We calculated the volume per atom and density of 16 crystals that contain zirconium with SevenNet-l3i5+D3(BJ), using SevenNet. The results are collected in the table. Mind that the mean atomic mass is not calculated here. It is fixed by the chemical formula.

```json
[
  {"crystal": "ZrTiPb2O6 (P4mm)", "volume per atom (Å³)": 13.803, "density (g/cm³)": 7.814, "mean atomic mass (u)": 64.95},
  {"crystal": "ZrHfSe2S2 (Cm)", "volume per atom (Å³)": 23.212, "density (g/cm³)": 5.863, "mean atomic mass (u)": 81.96},
  {"crystal": "ZrGeO4 (Cmmm)", "volume per atom (Å³)": 11.369, "density (g/cm³)": 5.547, "mean atomic mass (u)": 37.98},
  {"crystal": "BaCaZrTiO6 (F-43m)", "volume per atom (Å³)": 13.386, "density (g/cm³)": 5.117, "mean atomic mass (u)": 41.25},
  {"crystal": "ZrSnS4 (P-3m1)", "volume per atom (Å³)": 22.176, "density (g/cm³)": 4.221, "mean atomic mass (u)": 56.36},
  {"crystal": "ZrHfSn2Se2S6 (P3m1)", "volume per atom (Å³)": 22.946, "density (g/cm³)": 5.171, "mean atomic mass (u)": 71.45},
  {"crystal": "BaCaZr2O6 (P4/mmm)", "volume per atom (Å³)": 14.666, "density (g/cm³)": 5.161, "mean atomic mass (u)": 45.59},
  {"crystal": "BaSrZrTiO6 (F-43m)", "volume per atom (Å³)": 13.589, "density (g/cm³)": 5.621, "mean atomic mass (u)": 46.00},
  {"crystal": "ZrHf3O8 (C222)", "volume per atom (Å³)": 14.155, "density (g/cm³)": 7.378, "mean atomic mass (u)": 62.89},
  {"crystal": "ZrPtS4 (P2/m)", "volume per atom (Å³)": 19.361, "density (g/cm³)": 5.926, "mean atomic mass (u)": 69.09},
  {"crystal": "ZrTiO4 (C2/m)", "volume per atom (Å³)": 13.228, "density (g/cm³)": 4.249, "mean atomic mass (u)": 33.85},
  {"crystal": "ZrSiGe2O8 (Imm2)", "volume per atom (Å³)": 10.021, "density (g/cm³)": 5.421, "mean atomic mass (u)": 32.71},
  {"crystal": "ZrHfO4 (P2_1/c)", "volume per atom (Å³)": 12.850, "density (g/cm³)": 7.187, "mean atomic mass (u)": 55.62},
  {"crystal": "ZrSn3Se8 (P-3m1)", "volume per atom (Å³)": 25.923, "density (g/cm³)": 5.760, "mean atomic mass (u)": 89.93},
  {"crystal": "Zr2HfTiO8 (I-42m)", "volume per atom (Å³)": 11.094, "density (g/cm³)": 6.696, "mean atomic mass (u)": 44.73},
  {"crystal": "BaZrSn2O7 (Imma)", "volume per atom (Å³)": 13.684, "density (g/cm³)": 6.376, "mean atomic mass (u)": 52.54}
]
```

On the whole, a higher mean atomic mass goes together with a larger volume per atom in this table. The tendency does not hold for ZrHfO4 and BaCaZr2O6. With 55.62 u against 45.59 u, ZrHfO4 has the higher mean atomic mass, but with 12.850 Å³ against 14.666 Å³, its volume per atom is smaller.